**The band gaps of crystals that contain oxygen from calculation**

We calculated the band gaps of 13 crystals that contain oxygen with MS2 in GPAW. The table collects the results. The calculations use structures previously relaxed with r2SCAN. The mean atomic mass is not computed but derived from the chemical formula.

| crystal | structure | band gap (eV) | mean atomic mass (u) |
|---|---|---|---|
| Ti2N2O | I4/mmm | 1.0 | 27.95 |
| HfGeO4 | P-4m2 | 1.4 | 52.52 |
| TaPb2BiO6 | Pmm2 | 1.5 | 90.03 |
| Ge2SnS4O2 | P1 | 1.9 | 47.13 |
| MnSO4 | Cmcm | 2.3 | 25.17 |
| MnZnC2O6 | R-3 | 2.8 | 24.03 |
| Nb2O5 | C2/m | 2.9 | 37.97 |
| MgCdW2O8 | P2 | 3.3 | 52.70 |
| LaLuSc2O6 | P-3m1 | 3.4 | 49.98 |
| ScGa3O6 | R3 | 3.6 | 35.01 |
| TiSiO4 | P321 | 4.1 | 23.32 |
| HfO2 | P4_2/nmc | 4.9 | 70.16 |
| KClO3 | R3m | 5.6 | 24.51 |

The band gap is largest for KClO3 (5.6 eV) and smallest for Ti2N2O (1.0 eV). In this set, the band gap does not follow the mean atomic mass in any clear way. With almost equal mean atomic mass (24.03 u vs. 24.51 u), MnZnC2O6 and KClO3 still differ clearly in band gap (2.8 eV vs. 5.6 eV).